This table gives calculated mean nearest-neighbour distance and formation energy for 11 crystals that contain copper. The calculations used HSE06 and were run in the unnamed plane-wave code. No calculation is involved in the mean atomic mass, which is obtained from the formula of each crystal.

| crystal | mean nearest-neighbour distance (Å) | formation energy (eV/atom) | mean atomic mass (u) |
|---|---|---|---|
| AlCuO2 (R-3m) | 1.87 | −2.19 | 30.6 |
| Al7Cu (Cmmm) | 2.78 | −0.01 | 31.6 |
| AlGaCu2Se2O2 (C2) | 2.07 | −1.08 | 51.7 |
| Al2CuRu3 (P4/mmm) | 2.56 | −0.31 | 70.1 |
| InCuSeS (Pmm2) | 2.41 | −0.61 | 72.3 |
| ZrCuGe2 (P4/nmm) | 2.61 | −0.54 | 75.0 |
| Zr4Ti4CuAg3 (I4mm) | 2.83 | −0.04 | 78.6 |
| Cu4SiGeTe6 (Cm) | 2.55 | −0.19 | 93.4 |
| InCuSn (R-3m) | 2.75 | −0.02 | 99.0 |
| ZrCdCu2Te4 (Aem2) | 2.63 | −0.44 | 105.1 |
| CuAg2Sn3 (R-3c) | 2.74 | 0.08 | 105.9 |

There is a general tendency for the formation energy to be higher when the mean nearest-neighbour distance is larger. The tendency does not hold for Zr4Ti4CuAg3 and CuAg2Sn3: Zr4Ti4CuAg3 has the larger mean nearest-neighbour distance of the two, 2.83 Å against 2.74 Å, but its formation energy, −0.04 eV/atom, is lower than that of CuAg2Sn3, 0.08 eV/atom.

At 0.08 eV/atom, CuAg2Sn3 has the highest formation energy in the table, and AlCuO2, at −2.19 eV/atom, has the lowest. Taken as a group, the 4 crystals that contain aluminium average −0.90 eV/atom in formation energy. The others average −0.25 eV/atom.